This page collects volume per atom and minimum optical phonon frequency for 10 crystals with the half-Heusler structure. All values come from SevenNet-l3i5 calculations in SevenNet.

```
crystal  volume per atom (Å³)  min. optical phonon at Γ (cm⁻¹)
RbNaSe                   36.5                             95.4
MnAuSi                   18.5                             85.5
CoWSi                    14.3                            223.2
RuSiGe                   16.2                            169.1
MgNiBi                   20.6                            141.9
MnPtSi                   17.0                            135.0
ScNiBi                   20.4                            154.2
VNiP                     13.1                            206.5
RbCuSe                   28.9                            -61.5
LuNiBi                   21.9                            111.3
```

Crystals with a higher minimum optical phonon frequency mostly have a smaller volume per atom. The tendency does not hold for MgNiBi and MnAuSi. With 141.9 cm⁻¹ against 85.5 cm⁻¹, MgNiBi has the higher minimum optical phonon frequency, yet its volume per atom (20.6 Å³) is larger than that of MnAuSi (18.5 Å³). RbNaSe shows the largest volume per atom in the table, at 36.5 Å³, while VNiP has the smallest, at 13.1 Å³. The 4 crystals that contain silicon have a mean volume per atom of 16.5 Å³, the others one of 23.6 Å³. The table reports imaginary phonon frequencies with a minus sign, so a negative entry tells us that this form of the structure is not stable.